The data cover 10 crystals of space group Pc. Their density and volume per atom were computed in UPET 0.3.1 at the PET-OMat-S level. The column with the mean atomic mass comes from the formula alone.

```
crystal        density (g/cm³)  volume per atom (Å³)  mean atomic mass (u)
Zn2CdHgTe2Se2             5.95                29.888                 107.1
YGa3N4                    5.59                13.156                  44.3
ZnCd2WN4                  7.50                14.670                  66.3
Nb2AsP                    7.11                17.026                  72.9
ZrHf2BCN                 10.41                12.895                  80.8
HfZn2SnN4                 7.27                13.826                  60.5
TaNbSbAs                  9.92                19.697                 117.6
CoNiRhRu                 10.60                12.598                  80.4
Ti3MoN2                   5.92                12.511                  44.6
Ga3AlN4                   5.29                11.464                  36.5
```

The volume per atom mostly rises with the mean atomic mass. Crystals with a higher mean atomic mass usually show a larger volume per atom. ZrHf2BCN and ZnCd2WN4 go against this tendency. ZrHf2BCN has the higher mean atomic mass of the two (80.8 u against 66.3 u). Yet its volume per atom is smaller (12.895 Å³ against 14.670 Å³).

The largest volume per atom in the table belongs to Zn2CdHgTe2Se2, at 29.888 Å³. The smallest belongs to Ga3AlN4, at 11.464 Å³. For the 6 crystals that contain nitrogen, the volume per atom averages 13.087 Å³. For all others it averages 19.802 Å³.